### Point defects in crystals that contain oxygen and their distance to the site's neighbours and change in volume per atom

For this table we took 7 point defects in crystals that contain oxygen and ran PBEsol calculations in SIESTA 5.4.2 to get their distance to the site's neighbours and change in volume per atom.

```
crystal,crystal structure,defect,mean distance to neighbours (Å),change in volume (%)
ZnO,zinc blende,3.7% N,1.938,-0.056
WMoO6,P4mm,4.17% N,1.833,0.335
GeSn3O8,Pmmm,"N-doped, cell of 24 atoms",2.081,0.871
Ag4SO,P-43m,"F-doped, cell of 24 atoms",2.183,2.060
CdO,rock salt,"P-doped, cell of 32 atoms",2.511,3.393
LuVO4,I4_1/a,6.25% Se,2.267,6.235
MgZnO2,P3m1,25% La,2.347,7.895
```

Looking down the distance to the site's neighbours column, P-doped CdO came out on top with 2.511 Å, while WMoO6 with 4.17% N was at the other end with 1.833 Å. When we lined up distance to the site's neighbours against change in volume per atom, the crystals with a larger distance to the site's neighbours mostly had a larger change in volume per atom too, though not in every case. An exception we marked was ZnO with 3.7% N. Its distance to the site's neighbours of 1.938 Å was larger than the 1.833 Å of WMoO6 with 4.17% N, but its change in volume per atom of -0.056 % came out smaller than the 0.335 % of WMoO6 with 4.17% N.